# Results for crystals that contain titanium: formation energy, density and mean nearest-neighbour distance

In the table below are the formation energy, density and mean nearest-neighbour distance of 10 crystals that contain titanium. These values were not taken from elsewhere but calculated by us with SevenNet-l3i5 in SevenNet.

```
crystal,structure,formation energy (eV/atom),density (g/cm³),mean nearest-neighbour distance (Å)
CaTi2PbO6,P4/mmm,-2.6862,6.017,2.11
HfTi3S4O4,Cmmm,-1.9913,4.689,2.15
Ti2N,rutile,-1.3759,4.880,2.08
ZrTiS4,P2_1/m,-1.2984,3.812,2.50
Hf2TiC2N,P-3m1,-1.2918,10.542,2.25
HfTiSi2,P2_1/m,-0.7876,7.237,2.54
HfTi2Pb3Se9,Cmmm,-0.7136,6.596,2.62
Ti3Al,I4/mmm,-0.2775,4.228,2.82
Ti4Cr2AlSn,R-3m,-0.2135,5.778,2.65
TiCu,R-3m,0.1547,6.195,2.75
```

Looking across the table, the mean nearest-neighbour distance and the formation energy mostly move together, so that a larger mean nearest-neighbour distance usually comes with a higher formation energy. This tendency does not hold everywhere. CaTi2PbO6 has a larger mean nearest-neighbour distance than Ti2N (2.11 Å against 2.08 Å), yet its formation energy of -2.6862 eV/atom is lower than the -1.3759 eV/atom of Ti2N.